Calculated formation energy and volume per atom for crystals of space group Pm

This table holds calculated values of the formation energy and volume per atom for 10 crystals of space group Pm. The calculations were done in VASP at the LDA level.

<table>
<tr><th>crystal</th><th>formation energy (eV/atom)</th><th>volume per atom (Å³)</th></tr>
<tr><td>NbWCN</td><td>-0.51</td><td>11.2</td></tr>
<tr><td>TaNbO5</td><td>-3.11</td><td>13.5</td></tr>
<tr><td>InSb3Te5Se</td><td>-0.18</td><td>29.5</td></tr>
<tr><td>SiGe</td><td>0.02</td><td>21.1</td></tr>
<tr><td>Ni2PdIrGe4</td><td>-0.41</td><td>14.1</td></tr>
<tr><td>ZrTi3Si4</td><td>-0.87</td><td>15.0</td></tr>
<tr><td>GaIn5As3P3</td><td>-0.22</td><td>25.2</td></tr>
<tr><td>Ni3PdSi3Ge</td><td>-0.54</td><td>12.6</td></tr>
<tr><td>BaCaZr2O6</td><td>-3.63</td><td>14.1</td></tr>
<tr><td>AgAuPd4Sn4</td><td>-0.40</td><td>18.6</td></tr>
</table>

There is a general tendency for the formation energy to be higher in crystals whose volume per atom is larger. Not every pair follows this. Although BaCaZr2O6 has a larger volume per atom than NbWCN (14.1 Å³ against 11.2 Å³), its formation energy is lower (-3.63 eV/atom against -0.51 eV/atom).